Table of bulk modulus, Poisson's ratio and maximum zone-centre phonon frequency without LO shift for crystals that contain nitrogen

The bulk modulus, Poisson's ratio and maximum zone-centre phonon frequency without LO shift given below were computed for 9 crystals that contain nitrogen at the MACE-MPA-0 level, with MACE used for all runs.

| crystal | structure | bulk modulus (GPa) | Poisson's ratio | max. phonon at Γ, no LO shift (cm⁻¹) |
|---|---|---|---|---|
| Hf3Si3N8 | P-6 | 140.1 | 0.4365 | 787.7 |
| ThN | rock salt | 170.1 | 0.2922 | 276.6 |
| Hf2Ti2VN5 | I4/mmm | 244.9 | 0.2917 | 629.1 |
| Hf2Ti2TaN5 | Imm2 | 266.5 | 0.3164 | 524.2 |
| Ta2W2CN | P2/m | 277.3 | 0.3508 | 498.1 |
| Ta2MoN3 | P-6 | 291.6 | 0.3911 | 467.4 |
| HfTaNb5N7 | Cm | 297.7 | 0.3713 | 587.0 |
| ZrHfNb2N4 | Pmm2 | 309.4 | 0.2775 | 637.0 |
| TiMoN2 | Pmm2 | 376.9 | 0.3267 | 550.2 |

Of all entries, Hf3Si3N8 has the highest maximum zone-centre phonon frequency without LO shift, at 787.7 cm⁻¹, while ThN has the lowest maximum zone-centre phonon frequency without LO shift, at 276.6 cm⁻¹. When maximum zone-centre phonon frequency without LO shift is compared with Poisson's ratio, no clear pattern is found for these crystals.